Results for crystals of 5 elements: volume per atom, maximum zone-centre phonon frequency without LO shift and formation energy

The table lists the volume per atom, maximum zone-centre phonon frequency without LO shift and formation energy of 12 crystals of 5 elements, calculated with PET-OMat-S+D3(BJ) in UPET.

\begin{tabular}{lrrrr}
\hline
crystal & structure & volume per atom (Å³) & max. phonon at Γ, no LO shift (cm⁻¹) & formation energy (eV/atom) \\
\hline
H2C9S2I2N2 & P-1 & 15.5 & 3125 & 0.1235 \\
Sr2CaGa3Si3H3 & R3 & 17.6 & 1139 & -0.4578 \\
Rb2CaSnIBr5 & Pmmm & 39.1 & 219 & -1.7420 \\
HfGeSn3Se5S5 & P3m1 & 23.2 & 342 & -0.5996 \\
Sc2BiSbTe2Se4 & Cm & 26.5 & 246 & -0.9404 \\
CsRbGa2BrCl5 & Imm2 & 29.2 & 246 & -1.6337 \\
AlGaIn2Sb3As & Amm2 & 30.2 & 300 & -0.0817 \\
MnCdCu4Si2Se8 & Pm & 21.6 & 413 & -0.3181 \\
ZnCdCu4Si2Se8 & Pm & 21.5 & 417 & -0.3386 \\
Sr2CaGa3Sn3H3 & R3 & 20.8 & 1242 & -0.4871 \\
CsRbAl2BrCl5 & Imm2 & 28.8 & 316 & -1.7161 \\
Sr2CaGa3Ge3H3 & R3 & 18.2 & 1171 & -0.5193 \\
\hline
\end{tabular}

At the two ends of the maximum zone-centre phonon frequency without LO shift range are H2C9S2I2N2, with 3125 cm⁻¹, and Rb2CaSnIBr5, with 219 cm⁻¹. There is a general tendency for the volume per atom to be smaller in crystals where the maximum zone-centre phonon frequency without LO shift is higher.

The tendency does not hold for Sr2CaGa3Sn3H3 and Sr2CaGa3Si3H3. With a maximum zone-centre phonon frequency without LO shift of 1242 cm⁻¹ against 1139 cm⁻¹, Sr2CaGa3Sn3H3 still has a volume per atom of 20.8 Å³, which is larger than the 17.6 Å³ of Sr2CaGa3Si3H3. Crystals that contain hydrogen (4 of them) average 1669 cm⁻¹ in maximum zone-centre phonon frequency without LO shift, compared with 312 cm⁻¹ for the remaining entries.